# Crystals of four elements compared by density and mean nearest-neighbour distance

Here we collect calculated density and mean nearest-neighbour distance for 14 crystals of four elements. The calculations used SCAN and were run in VASP. The mean atomic mass is included for reference. It is fixed by the formula, not computed.

```
crystal	mean atomic mass (u)	density (g/cm³)	mean nearest-neighbour distance (Å)
GeSnSeS (R3m)	75.59	5.15	2.6797
Ba2ScNbO6 (Fm-3m)	50.85	6.00	2.2063
GaIn5As5N (Cm)	86.04	5.76	2.4229
WMoSi2Ge2 (P4mm)	80.20	9.47	2.6049
NbSiSnC (Pmn2_1)	62.93	6.63	2.1987
MgZnSeS (R3m)	50.18	3.70	2.3862
BaPd2AsP (P4mm)	91.21	7.06	2.6324
RbLuAsI (R3m)	115.56	5.69	3.0446
LiZr4CuSb6 (I-42m)	97.16	7.29	2.8723
AlGaIn2N4 (P-4m2)	47.80	6.10	1.9926
MnFeCoNi9 (P4mm)	58.16	9.00	2.4590
Hf3Al2W3C4 (P3m1)	99.08	12.47	2.2700
TiTaNbN3 (P3m1)	60.62	9.74	2.1526
Fe2Ni6Pd3Pt (Pmm2)	81.52	11.11	2.5252
```

In this table there is no clear relation between the mean atomic mass and the density.